For 6 crystals of space group Pmm2 I ran rigid-ion Morse calculations in LAMMPS. The table gives the resulting transverse speed of sound, density and Young's modulus.

| crystal | transverse speed of sound (km/s) | density (g/cm³) | Young's modulus (GPa) |
|---|---|---|---|
| BaSrZrSnO6 | 3.9 | 6.2 | 242.61 |
| Zr4TiSn3O16 | 4.4 | 5.8 | 296.85 |
| TiSi2Ge4SnO16 | 5.0 | 5.6 | 350.04 |
| BaCaZr2O6 | 4.2 | 5.2 | 236.97 |
| Zr4Ti3SnO16 | 4.7 | 5.1 | 291.57 |
| Ca2ZrSnO6 | 4.0 | 4.7 | 193.43 |

The transverse speed of sound is highest for TiSi2Ge4SnO16, with 5.0 km/s, and lowest for BaSrZrSnO6, with 3.9 km/s. A higher transverse speed of sound tends to go with a higher Young's modulus, though not in every case. BaCaZr2O6 and BaSrZrSnO6 go against this. BaCaZr2O6 has the higher transverse speed of sound (4.2 km/s against 3.9 km/s), yet its Young's modulus is lower: 236.97 GPa against 242.61 GPa. Crystals that contain titanium (3 of them) show a mean transverse speed of sound of 4.7 km/s. The others show 4.0 km/s.